For 6 point defects in crystals that contain oxygen, we calculated the maximum atomic spin moment and distance to the site's neighbours with PBE as implemented in VASP 6.6.1.

```
crystal     crystal structure                                             defect  max. spin moment of an atom (μB)  mean distance to neighbours (Å)
MnNiO3                    R-3                                           12.5% Mg                               2.9                             2.07
Ti3VO8                     Pm                          N-doped, cell of 24 atoms                               0.8                             1.80
VO2                    rutile  12.5% Bi, +2.4% biaxial strain in the (001) plane                               1.1                             2.27
AlAgO2                   R-3m                         Mg-doped, cell of 28 atoms                               0.1                             2.07
SiGeO4                   Cmmm                         Fe-doped, cell of 24 atoms                               1.6                             1.89
MgZn3Cd2O6               P3m1                         Cu-doped, cell of 36 atoms                               0.6                             2.03
```

The largest distance to the site's neighbours in the table belongs to VO2 with 12.5% Bi, at 2.27 Å, and the smallest distance to the site's neighbours to N-doped Ti3VO8, at 1.80 Å. In this table, the maximum atomic spin moment and the distance to the site's neighbours show no clear relation.